The table below lists 10 crystals of space group P2_13 with their transverse speed of sound, longitudinal speed of sound and Young's modulus. All of these values come from PET-OMAD-S calculations run in UPET.

```
crystal,transverse speed of sound (km/s),longitudinal speed of sound (km/s),Young's modulus (GPa)
CoAsS,4.0,6.56,251
CoSbS,3.4,5.73,212
NiAsS,3.2,5.76,165
AlPd,2.9,5.54,173
PdAsS,2.5,4.94,111
GaPd,2.2,4.56,135
SnSO,2.1,4.89,74
GaPt,1.9,4.11,147
Na3PSe3,1.8,3.22,27
PdSeS,1.7,4.25,54
```

Roughly speaking, the crystals that have the higher Young's modulus are also the ones with the higher transverse speed of sound, though there are exceptions. GaPt and PdAsS go against the trend. GaPt has the higher Young's modulus of the two (147 GPa versus 111 GPa), but its transverse speed of sound of 1.9 km/s is lower than the 2.5 km/s we get for PdAsS. The Young's modulus is highest for CoAsS (251 GPa) and lowest for Na3PSe3 (27 GPa).